## Calculated densities of states near the Fermi level for crystals that contain arsenic

The densities of states near the Fermi level given here for 11 crystals that contain arsenic were obtained by calculation, using PBE as implemented in CP2K. The mean atomic mass needs no calculation. It is given by the formula of each crystal.

| crystal | structure | DOS within 0.2 eV of the Fermi level (states/eV per atom) | mean atomic mass (u) |
|---|---|---|---|
| LuPb2AsS6 | P4/mmm | 0.74 | 85.67 |
| Ga2In3As2N3 | Imm2 | 0.12 | 67.58 |
| TiAs | P6_3/mmc | 0.47 | 61.39 |
| LaFeAsO | P4/nmm | 0.51 | 71.42 |
| LaAl2As2 | P-3m1 | 0.55 | 68.54 |
| AgAsSe2 | R-3m | 0.10 | 85.18 |
| VInAsN | P3m1 | 0.51 | 63.67 |
| GaAlAs2 | P4/mmm | 0.52 | 61.64 |
| CoAs2 | Pnnm | 0.35 | 69.59 |
| In2AsN | R3m | 0.12 | 79.64 |
| TaAs | NiAs type | 0.33 | 127.94 |

The density of states near the Fermi level ranges from 0.10 states/eV per atom for AgAsSe2 to 0.74 states/eV per atom for LuPb2AsS6. Comparing the density of states near the Fermi level with the mean atomic mass across the table, no clear pattern appears.